## A table of band gap and formation energy for crystals of four elements

For 12 crystals of four elements, the band gap and formation energy were calculated with BLYP in SIESTA, and the table gathers the results.

```
crystal	structure	band gap (eV)	formation energy (eV/atom)
FeCoNiPt	Pmmm	0.00	-0.148
SrHfNi2Sb2	R3m	0.00	-0.574
SrTiNi2Sb2	R3m	0.00	-0.526
Mn2CdSnO6	R3	0.00	-1.561
Cs4HI2F	Cmmm	2.88	-1.725
YAl2GaN4	Pm	2.05	-1.313
HfSn2Pb3O9	Cmmm	1.30	-1.752
CrOsW2O12	Imm2	0.00	-1.839
SnHClO	Pmm2	1.55	-1.031
AlB2PN2	P3m1	0.59	-0.778
TaFePb2O6	Fm-3m	0.41	-1.925
AlInCu2F8	Immm	0.00	-2.413
```

Set against each other, the formation energies and band gaps of these crystals scatter without a clear pattern. At the top stands FeCoNiPt, whose formation energy of -0.148 eV/atom is the highest in the table. At the other end lies AlInCu2F8, at -2.413 eV/atom. A mean formation energy of -0.416 eV/atom for the 3 crystals that contain nickel stands against -1.593 eV/atom for all the others. Cs4HI2F and HfSn2Pb3O9 have nearly the same formation energy, -1.725 eV/atom and -1.752 eV/atom, yet their band gaps differ clearly: 2.88 eV against 1.30 eV. Band gaps calculated with BLYP are usually smaller than measured ones. Some of the crystals in this list exist only on paper, and calculations of this kind do not reveal which of them can be made.